Electron affinity, ionisation energy and band gap for a set of films with (110) faces

All the values in the table below come from calculations, not measurements: r2SCAN+rVV10 in VASP was used to work out the electron affinity, ionisation energy and band gap of 10 films with (110) faces. Note for beginners: the structures were not relaxed with the same method. That step was done beforehand with PBE.

| crystal | crystal structure | film | electron affinity (eV) | ionisation energy (eV) | band gap (eV) |
|---|---|---|---|---|---|
| ScN(110) | rock salt | 16.0 Å | 3.1 | 3.5 | 0.4 |
| InN(110) | zinc blende | 14.3 Å | 5.0 | 5.4 | 0.4 |
| YScN2(110) | P4/mmm | 7.1 Å | 2.8 | 3.4 | 0.5 |
| In2Se3(110) | Imm2 | 7.7 Å | 4.5 | 6.3 | 1.8 |
| AlAs(110) | zinc blende | 12.2 Å | 4.3 | 5.6 | 1.3 |
| GeSn(110) | zinc blende | 11.0 Å, H-capped | 4.0 | 4.6 | 0.6 |
| C(110) | diamond | 3.8 Å, H-capped | 0.8 | 4.0 | 3.2 |
| RbKAu2(110) | Heusler | 8.7 Å | 2.8 | 3.8 | 1.1 |
| Sn(110) | diamond | 11.7 Å, H-capped | 4.3 | 4.7 | 0.4 |
| Y2Sc2InN5(110) | I4/mmm | 4.7 Å | 2.8 | 3.4 | 0.6 |

In most cases, a crystal whose ionisation energy is higher also has a larger electron affinity. Not every pair follows this. The electron affinity of C(110) (0.8 eV) is smaller than that of ScN(110) (3.1 eV), even though C(110) has a higher ionisation energy, 4.0 eV against 3.5 eV. The largest electron affinity in this table is that of InN(110), 5.0 eV, while the smallest is that of C(110), 0.8 eV.